**Calculated formation energy, density of states near the Fermi level, volume per atom and density of crystals of space group Pm**

For 10 crystals of space group Pm, the table gives the formation energy, density of states near the Fermi level, volume per atom and density. These are calculated values, obtained with LDA in VASP 6.6.1.

```
crystal,formation energy (eV/atom),DOS within 0.2 eV of the Fermi level (states/eV per atom),volume per atom (Å³),density (g/cm³)
Ni2Cu3Ag,0.0944,0.59,11.512,10.0
Ni5AgSn2,-0.1239,0.60,12.934,10.3
Mn3AuIrMo3,0.0326,1.06,13.322,13.1
Ti2NiPtSi4,-0.5885,0.32,14.161,6.8
Mn3Mo3Sn2,0.1587,0.85,14.364,10.0
NiCu3Ag2Sn2,-0.0019,0.34,14.593,10.0
PdPt3Si2Ge2,-0.6119,0.25,15.270,12.1
Hf2NiPtSi4,-0.5994,0.34,15.334,9.8
Zr2NiPtSi4,-0.6531,0.35,15.614,7.3
CdFeSb2S2,-0.2769,0.63,19.738,6.7
```

Of all the crystals listed, Mn3AuIrMo3 has the highest density of states near the Fermi level (1.06 states/eV per atom) and PdPt3Si2Ge2 the lowest (0.25 states/eV per atom). If you sort the crystals by formation energy, the density of states near the Fermi level mostly increases along with it, though a few crystals break the pattern.

Compare Ti2NiPtSi4 and Zr2NiPtSi4. The formation energy is higher for Ti2NiPtSi4 (-0.5885 eV/atom against -0.6531 eV/atom), but the density of states near the Fermi level of Ti2NiPtSi4 is lower (0.32 states/eV per atom against 0.35 states/eV per atom), contrary to the trend. Comparing Ni2Cu3Ag with CdFeSb2S2 gives a further exception. The formation energy is higher for Ni2Cu3Ag (0.0944 eV/atom against -0.2769 eV/atom), but the density of states near the Fermi level of Ni2Cu3Ag is lower (0.59 states/eV per atom against 0.63 states/eV per atom). Along Ti2NiPtSi4 0.32 states/eV per atom, Zr2NiPtSi4 0.35 states/eV per atom, Hf2NiPtSi4 0.34 states/eV per atom, where one element moves down its group, the density of states near the Fermi level shows no steady trend. LDA tends to give slightly smaller volumes than measurements do, and hence slightly higher densities. Keep in mind that such calculations say nothing about whether every one of these crystals can be made, and some are known only from theory.